## Calculated minimum direct gap and mean nearest-neighbour distance of crystals of three elements

In the following table I have gathered the minimum direct gap and mean nearest-neighbour distance of 19 crystals of three elements, which were obtained from LDA calculations carried out in CP2K. Unlike the other columns, the mean atomic mass was not calculated but taken from the formula of each crystal.

| crystal | structure | mean atomic mass (u) | minimum direct gap (eV) | mean nearest-neighbour distance (Å) |
|---|---|---|---|---|
| Ge2SnTe3 | P3m1 | 107.8 | 0.499 | 2.88 |
| CdPbS2 | R-3m | 95.9 | 0.946 | 2.76 |
| KSnAs | P6_3mc | 77.6 | 0.480 | 2.86 |
| SiGe2Sn | I-42d | 73.0 | 0.536 | 2.44 |
| BiSbO4 | Cmmm | 65.8 | 1.605 | 2.06 |
| ZnAl2Se4 | spinel | 62.2 | 1.609 | 2.46 |
| CdGeO3 | R-3c | 46.6 | 1.234 | 1.96 |
| LaScO3 | cubic perovskite | 46.4 | 2.595 | 2.16 |
| Al3SbP2 | Imm2 | 44.1 | 0.658 | 2.39 |
| ScGaS3 | P3m1 | 42.2 | 1.149 | 2.33 |
| InBN2 | I-42d | 38.4 | 2.053 | 1.74 |
| VInO4 | Cmmm | 38.3 | 0.566 | 1.89 |
| Mg2ZnCl6 | C2/m | 36.3 | 4.550 | 2.45 |
| Al2GaP3 | Imm2 | 36.1 | 1.788 | 2.35 |
| ScGaN2 | Pmc2_1 | 35.7 | 2.615 | 1.97 |
| Si6GeC5 | P31m | 25.1 | 1.456 | 1.92 |
| InB5N6 | P-62m | 21.1 | 3.210 | 1.51 |
| InB7N8 | Cmm2 | 18.9 | 2.606 | 1.48 |
| AlB7N8 | Pmm2 | 13.4 | 2.685 | 1.47 |

The mean nearest-neighbour distance ranges from 1.47 Å for AlB7N8, which has the smallest mean nearest-neighbour distance, up to 2.88 Å for Ge2SnTe3, which has the largest mean nearest-neighbour distance. Crystals with a higher mean atomic mass tend to have a larger mean nearest-neighbour distance as well, although this is a general tendency and not a strict rule. An example that breaks the trend is BiSbO4, whose mean atomic mass of 65.8 u is higher than the 36.3 u of Mg2ZnCl6, but whose mean nearest-neighbour distance of 2.06 Å is smaller than the 2.45 Å of Mg2ZnCl6. The same kind of deviation also appears for CdGeO3 and Al2GaP3. Although CdGeO3 has the higher mean atomic mass, with 46.6 u compared to 36.1 u for Al2GaP3, its mean nearest-neighbour distance is smaller, at 1.96 Å against 2.35 Å.